Listed here are 6 crystals of space group P4mm that contain nitrogen with their band gap and lattice parameter a, as calculated with HSE06 in VASP. I did not calculate the mean atomic mass: it follows from the formula alone.

```
crystal    mean atomic mass (u)  band gap (eV)  a (Å)
Sc2GaInN4                  41.3           1.42  3.186
BaNbNO2                    55.2           2.86  4.024
Sc2AlInN4                  36.0           1.28  3.162
SrNbNO2                    45.3           3.14  3.914
CaNbNO2                    35.8           3.35  3.813
YSc2InN4                   43.7           1.41  3.285
```

The largest lattice parameter a in the table belongs to BaNbNO2 (4.024 Å), the smallest to Sc2AlInN4 (3.162 Å). A larger band gap mostly goes with a larger lattice parameter a in this table. The tendency does not hold for CaNbNO2 and BaNbNO2: with 3.35 eV the band gap of CaNbNO2 is larger than the 2.86 eV of BaNbNO2, while the lattice parameter a of CaNbNO2, 3.813 Å, is smaller than that of BaNbNO2, 4.024 Å. A mean lattice parameter a of 3.917 Å for the 3 crystals that contain niobium stands against a mean of 3.211 Å for all others. In the series CaNbNO2 3.813 Å, SrNbNO2 3.914 Å, BaNbNO2 4.024 Å a single element is replaced by the next one down its group each time, and each replacement raises the lattice parameter a.